The table below lists the elastic constant C11, transverse speed of sound and longitudinal speed of sound of 18 crystals that contain phosphorus, as calculated with PET-MAD-S 1.6 in UPET. The mean atomic mass is not a result of the calculations but follows directly from the chemical formula.

```
crystal     structure  mean atomic mass (u)  C11 (GPa)  transverse speed of sound (km/s)  longitudinal speed of sound (km/s)
Zn2GaPN4          I-4                  35.9      282.2                              4.37                                 7.7
NiP2             Pa-3                  40.2      313.5                              4.16                                 7.3
YSc2P3         P4/mmm                  45.3      176.4                              4.31                                 7.0
Al5GaP6          P31m                  32.5      151.8                              4.29                                 7.4
Sr2AuP        Heusler                 100.8      110.7                              2.11                                 3.7
InCuSn2P4         I-4                  67.5       94.6                              2.62                                 4.8
AlGa3TlP5         R3m                  59.5      135.8                              3.03                                 5.3
AlGa4As2P3        R3m                  54.9      140.3                              3.24                                 5.6
Al4AsP3         P-43m                  34.5      116.4                              4.08                                 7.1
B3AsPN           P3m1                  25.4      288.8                              5.04                                 9.0
In3P2N           P3m1                  70.1      129.9                              2.54                                 4.9
In2AsP          I-42d                  83.9       82.9                              2.28                                 4.3
Al3Ga3Sb5P       P3m1                  77.5      101.0                              2.62                                 4.6
WP             I4_1md                 107.4      412.4                              3.02                                 5.7
Lu4Bi3P         Pm-3m                 169.7      155.8                              1.92                                 3.3
Ga2InBi2P        P3m1                 117.2       69.2                              1.82                                 3.4
Ga4InAsP4         R3m                  59.3      135.1                              3.07                                 5.3
In3SbP2          P3m1                  88.0       92.4                              2.24                                 4.2
```

As a rule, those crystals whose elastic constant C11 is higher also have a longitudinal speed of sound that is higher. Not every pair follows the trend. Lu4Bi3P, whose elastic constant C11 is higher than that of InCuSn2P4 (155.8 GPa versus 94.6 GPa), has a longitudinal speed of sound of 3.3 km/s, which is lower than the 4.8 km/s found for InCuSn2P4. The 6 crystals that contain indium have a mean elastic constant C11 of 100.7 GPa, compared with 198.8 GPa for the others.